The table lists distance to the site's neighbours and change in volume per atom for 8 point defects in crystals that contain titanium. All values were calculated with PET-MAD-S 1.6 in UPET.

| crystal | crystal structure | defect | mean distance to neighbours (Å) | change in volume (%) |
|---|---|---|---|---|
| Ti2AlN | P6_3/mmc | Bi-doped, cell of 32 atoms | 2.728 | 3.96 |
| ZrTiN2 | R-3m | Pb-doped, cell of 28 atoms | 2.420 | 5.09 |
| Zr3HfTiN5 | R3m | 20% C | 2.282 | 1.36 |
| TiTaNb4N6 | P3m1 | 5.56% C | 2.199 | 0.58 |
| TiSi2 | Cmcm | 5% Ge | 2.613 | 0.67 |
| TiAl | P4/mmm | 6.25% B | 2.746 | -2.16 |
| ZrHfTiN3 | P3m1 | 5.56% F | 2.425 | 0.98 |
| TiTaAlC | P-3m1 | 25% Nb | 2.183 | 0.41 |

The change in volume per atom and the distance to the site's neighbours show no clear relation in this table.